Using VASP, the density of states near the Fermi level, density and volume per atom were calculated at the r2SCAN level for 15 crystals of space group R-3m that contain iridium, and the values are summarised in the following table.

\begin{tabular}{lrrr}
\hline
crystal & DOS within 0.2 eV of the Fermi level (states/eV per atom) & density (g/cm³) & volume per atom (Å³) \\
\hline
RbIrS2 & 0.30 & 5.694 & 24.9 \\
IrPb & 0.63 & 16.749 & 19.8 \\
Ir4SiGe & 0.82 & 15.709 & 15.3 \\
CdIr4 & 0.88 & 19.384 & 15.1 \\
Al3Ir & 0.37 & 7.532 & 15.1 \\
IrMo & 0.76 & 16.089 & 14.9 \\
PtIr & 1.26 & 21.736 & 14.8 \\
PdIr & 1.20 & 17.010 & 14.6 \\
Ir & 1.04 & 22.262 & 14.3 \\
Al4CoIr2 & 0.52 & 9.169 & 14.3 \\
NiIrSi4 & 0.18 & 7.087 & 14.2 \\
IrRu & 0.88 & 17.483 & 13.9 \\
CuIr & 1.13 & 16.135 & 13.2 \\
Be2AlGaIr4 & 0.22 & 14.849 & 12.4 \\
AlCu6Ir & 0.49 & 10.205 & 12.2 \\
\hline
\end{tabular}

The largest volume per atom in the table is that of RbIrS2 (24.9 Å³), and the smallest is that of AlCu6Ir (12.2 Å³). For the crystals in the table, the volume per atom and the density appear to be unrelated.

Density is obtained as the mean atomic mass over the volume per atom. For a mass in u and a volume in Å³, a factor of 1.6605 converts the quotient to g/cm³. A similar volume per atom does not imply a similar density: Al3Ir and IrMo, at 15.1 Å³ and 14.9 Å³, have densities of 7.532 g/cm³ and 16.089 g/cm³ respectively.